Minimum direct gap, effective electron mass and volume per atom of crystals that contain lithium

Calculated values of minimum direct gap, effective electron mass and volume per atom are given for 10 crystals that contain lithium. The calculations used PBE in GPAW 26.7.0.

| crystal | structure | minimum direct gap (eV) | electron mass (mₑ) | volume per atom (Å³) |
|---|---|---|---|---|
| SrLi2PbH6 | P4/mmm | 2.4 | 0.305 | 10.99 |
| NaLiC2 | C2 | 3.5 | 0.918 | 15.74 |
| Li4BrCl3 | Cmmm | 5.4 | 0.450 | 17.99 |
| Li3BrCl2 | P-6m2 | 4.6 | 0.470 | 18.69 |
| Na3Li3P2 | P3m1 | 1.1 | 0.165 | 19.48 |
| Na2LiGa3Se3S3 | P31m | 1.3 | 0.447 | 20.07 |
| Li3PSe4 | I-42m | 1.9 | 1.062 | 23.55 |
| NaLiNbPS6 | R3 | 1.0 | 1.257 | 24.42 |
| LiBiSe2 | R-3m | 1.0 | 0.180 | 24.56 |
| BaLi2SnSe4 | I-42m | 1.6 | 0.467 | 27.82 |

On the whole, the volume per atom falls as the minimum direct gap rises. Compare Li4BrCl3 with SrLi2PbH6: the minimum direct gap is 5.4 eV against 2.4 eV, so larger for Li4BrCl3, while the volume per atom of Li4BrCl3 is larger, 17.99 Å³ against 10.99 Å³. Similarly, Li3PSe4 has a larger minimum direct gap than Na3Li3P2, at 1.9 eV compared with 1.1 eV, while its volume per atom is larger, at 23.55 Å³ compared with 19.48 Å³. BaLi2SnSe4 has the largest volume per atom (27.82 Å³), while SrLi2PbH6 has the smallest volume per atom (10.99 Å³).